We report the mean nearest-neighbour distance and shear modulus of 9 crystals of space group Pmm2, calculated at the PET-MAD-S 1.6 level with UPET 0.3.1. We list the mean atomic mass for reference. It follows from the formula.

```
crystal       mean nearest-neighbour distance (Å)  shear modulus (GPa)  mean atomic mass (u)
Mg4PTe2Br                                  2.5734                   11                 57.91
Hg4TeSe3                                   2.7067                   12                145.86
Cd4TeSe3                                   2.6828                   14                101.77
Zn2Cd2TeSe2S                               2.5003                   21                 84.15
Al2In2Sb2AsP                               2.5557                   27                 79.13
Ga4BiSb3                                   2.6715                   28                106.64
Zn4TeSe3                                   2.4804                   28                 78.25
GaIn7As4P4                                 2.5298                   29                 81.07
Al4As3P                                    2.4205                   42                 45.46
```

- Crystals with a higher shear modulus tend to have a smaller mean nearest-neighbour distance.
- An exception appears for Ga4BiSb3 and Zn2Cd2TeSe2S, where Ga4BiSb3 has the higher shear modulus (28 GPa against 21 GPa) but a larger mean nearest-neighbour distance (2.6715 Å against 2.5003 Å).
- Cd4TeSe3 and Mg4PTe2Br do not follow the tendency either, since Cd4TeSe3 has the higher shear modulus (14 GPa vs. 11 GPa) while its mean nearest-neighbour distance is larger than that of Mg4PTe2Br (2.6828 Å vs. 2.5734 Å).